Here we look at 7 crystals that contain mercury. The table shows their density of states near the Fermi level and longitudinal speed of sound. We calculated these values with PBEsol, using VASP 6.6.1.

```json
[
  {"crystal": "Hg2Ir", "structure": "P4/mmm", "DOS within 0.2 eV of the Fermi level (states/eV per atom)": 0.480, "longitudinal speed of sound (km/s)": 3.592},
  {"crystal": "ZnHgTeS", "structure": "R3m", "DOS within 0.2 eV of the Fermi level (states/eV per atom)": 0.062, "longitudinal speed of sound (km/s)": 3.513},
  {"crystal": "HgPt", "structure": "P4/mmm", "DOS within 0.2 eV of the Fermi level (states/eV per atom)": 0.272, "longitudinal speed of sound (km/s)": 3.495},
  {"crystal": "MgHgTe2", "structure": "P4/mmm", "DOS within 0.2 eV of the Fermi level (states/eV per atom)": 0.348, "longitudinal speed of sound (km/s)": 3.389},
  {"crystal": "Hg4TeSe3", "structure": "Cmmm", "DOS within 0.2 eV of the Fermi level (states/eV per atom)": 0.528, "longitudinal speed of sound (km/s)": 3.098},
  {"crystal": "Hg4TeSe2S", "structure": "P4/mmm", "DOS within 0.2 eV of the Fermi level (states/eV per atom)": 0.524, "longitudinal speed of sound (km/s)": 3.058},
  {"crystal": "LuHgSn", "structure": "half-Heusler", "DOS within 0.2 eV of the Fermi level (states/eV per atom)": 0.604, "longitudinal speed of sound (km/s)": 2.522}
]
```

Which crystal has the highest longitudinal speed of sound? The answer is Hg2Ir, with 3.592 km/s. The lowest longitudinal speed of sound is found for LuHgSn, with 2.522 km/s. A pattern appears when we sort by longitudinal speed of sound. As the longitudinal speed of sound becomes higher, the density of states near the Fermi level mostly becomes lower. Some crystals may break the pattern. Here is one exception. The longitudinal speed of sound of Hg2Ir is 3.592 km/s, and that of HgPt is 3.495 km/s. So Hg2Ir has the higher longitudinal speed of sound. But the density of states near the Fermi level of Hg2Ir is higher: 0.480 states/eV per atom, compared with 0.272 states/eV per atom for HgPt.